The table lists the volume per atom, formation energy and lattice parameter c of 10 crystals of space group Imma that contain copper, calculated with PET-MAD-S 1.6 in UPET.

| crystal | volume per atom (Å³) | formation energy (eV/atom) | c (Å) |
|---|---|---|---|
| AlCuAg | 15.51 | 0.135 | 7.0544 |
| CdCuAg | 16.70 | 0.062 | 7.2354 |
| ZnCuAu | 15.52 | 0.021 | 7.0632 |
| MgCuHg | 17.74 | −0.039 | 7.2098 |
| InCuAu | 17.45 | −0.042 | 7.0866 |
| MgCuAg | 16.55 | −0.077 | 7.2956 |
| AlCu | 13.29 | −0.109 | 5.1382 |
| MgZnCu | 14.76 | −0.228 | 7.0439 |
| LiCuAu | 15.89 | −0.260 | 7.1663 |
| ZrAlCu | 16.07 | −0.454 | 7.1629 |

Crystals with a larger lattice parameter c mostly have a larger volume per atom as well. MgCuAg and MgCuHg run against this tendency. MgCuAg has the larger lattice parameter c, 7.2956 Å against 7.2098 Å, but its volume per atom, 16.55 Å³, is smaller than the 17.74 Å³ of MgCuHg.

For the 3 crystals that contain aluminium, the lattice parameter c averages 6.4518 Å, compared with 7.1573 Å for all others. In the table, MgCuAg has the largest lattice parameter c, at 7.2956 Å, and AlCu has the smallest lattice parameter c, at 5.1382 Å.